# Results for crystals that contain niobium: volume per atom and density of states near the Fermi level

This table holds calculated volume per atom and density of states near the Fermi level for 19 crystals that contain niobium. The calculations were done in the unnamed code at the r2SCAN level. The mean atomic mass in the table is not a result of the calculations. It follows directly from the formula.

```json
[
  {"crystal": "HfTi2NbN4", "structure": "P4/mmm", "mean atomic mass (u)": 53, "volume per atom (Å³)": 10.4, "DOS within 0.2 eV of the Fermi level (states/eV per atom)": 0.4},
  {"crystal": "NbS", "structure": "WC type", "mean atomic mass (u)": 62, "volume per atom (Å³)": 15.6, "DOS within 0.2 eV of the Fermi level (states/eV per atom)": 0.6},
  {"crystal": "Nb2Au3", "structure": "I4/mmm", "mean atomic mass (u)": 155, "volume per atom (Å³)": 17.4, "DOS within 0.2 eV of the Fermi level (states/eV per atom)": 0.6},
  {"crystal": "TiNb2Mo3", "structure": "P4/mmm", "mean atomic mass (u)": 87, "volume per atom (Å³)": 16.4, "DOS within 0.2 eV of the Fermi level (states/eV per atom)": 1.1},
  {"crystal": "Sr2NbPbO6", "structure": "P4mm", "mean atomic mass (u)": 57, "volume per atom (Å³)": 15.3, "DOS within 0.2 eV of the Fermi level (states/eV per atom)": 0.1},
  {"crystal": "TiNb2N3", "structure": "Immm", "mean atomic mass (u)": 46, "volume per atom (Å³)": 10.3, "DOS within 0.2 eV of the Fermi level (states/eV per atom)": 0.4},
  {"crystal": "Ta4NbC5", "structure": "P-6m2", "mean atomic mass (u)": 88, "volume per atom (Å³)": 11.5, "DOS within 0.2 eV of the Fermi level (states/eV per atom)": 0.8},
  {"crystal": "Nb4VN5", "structure": "I4/mmm", "mean atomic mass (u)": 49, "volume per atom (Å³)": 10.5, "DOS within 0.2 eV of the Fermi level (states/eV per atom)": 0.5},
  {"crystal": "Ti2Nb4C3", "structure": "P-3m1", "mean atomic mass (u)": 56, "volume per atom (Å³)": 13.8, "DOS within 0.2 eV of the Fermi level (states/eV per atom)": 0.8},
  {"crystal": "Ta2NbVN4", "structure": "P3m1", "mean atomic mass (u)": 70, "volume per atom (Å³)": 12.4, "DOS within 0.2 eV of the Fermi level (states/eV per atom)": 0.3},
  {"crystal": "TiNb3N4", "structure": "Pmm2", "mean atomic mass (u)": 48, "volume per atom (Å³)": 10.4, "DOS within 0.2 eV of the Fermi level (states/eV per atom)": 0.4},
  {"crystal": "Nb2N3", "structure": "P-3m1", "mean atomic mass (u)": 46, "volume per atom (Å³)": 10.5, "DOS within 0.2 eV of the Fermi level (states/eV per atom)": 0.4},
  {"crystal": "ZrHfNb2N4", "structure": "P3m1", "mean atomic mass (u)": 64, "volume per atom (Å³)": 11.2, "DOS within 0.2 eV of the Fermi level (states/eV per atom)": 0.3},
  {"crystal": "NbW", "structure": "CsCl type", "mean atomic mass (u)": 138, "volume per atom (Å³)": 16.8, "DOS within 0.2 eV of the Fermi level (states/eV per atom)": 0.6},
  {"crystal": "Nb2Co3Mo", "structure": "R-3m", "mean atomic mass (u)": 76, "volume per atom (Å³)": 13.6, "DOS within 0.2 eV of the Fermi level (states/eV per atom)": 1.0},
  {"crystal": "NbRu", "structure": "P4/mmm", "mean atomic mass (u)": 97, "volume per atom (Å³)": 15.8, "DOS within 0.2 eV of the Fermi level (states/eV per atom)": 1.1},
  {"crystal": "Nb6AlSnC2", "structure": "Fm-3m", "mean atomic mass (u)": 73, "volume per atom (Å³)": 16.1, "DOS within 0.2 eV of the Fermi level (states/eV per atom)": 1.4},
  {"crystal": "NbVN2", "structure": "Pmm2", "mean atomic mass (u)": 43, "volume per atom (Å³)": 9.7, "DOS within 0.2 eV of the Fermi level (states/eV per atom)": 0.1},
  {"crystal": "Sr2ZrNbO6", "structure": "I4/m", "mean atomic mass (u)": 46, "volume per atom (Å³)": 13.5, "DOS within 0.2 eV of the Fermi level (states/eV per atom)": 0.2}
]
```

The largest volume per atom in the table belongs to Nb2Au3, at 17.4 Å³. The smallest belongs to NbVN2, at 9.7 Å³. Crystals with a higher mean atomic mass mostly have a larger volume per atom as well.

One exception is Ta4NbC5. Its mean atomic mass is higher than that of NbS (88 u against 62 u), and still its volume per atom, at 11.5 Å³, is smaller than that of NbS, at 15.6 Å³. Although TiNb2Mo3 and Ta4NbC5 agree closely in mean atomic mass (87 u, 88 u), they differ clearly in volume per atom (16.4 Å³, 11.5 Å³). The mean volume per atom is 10.7 Å³ for the 8 crystals that contain nitrogen and 15.1 Å³ for all others.

These calculations say nothing about whether all of the crystals can be made, and several of them exist only on paper.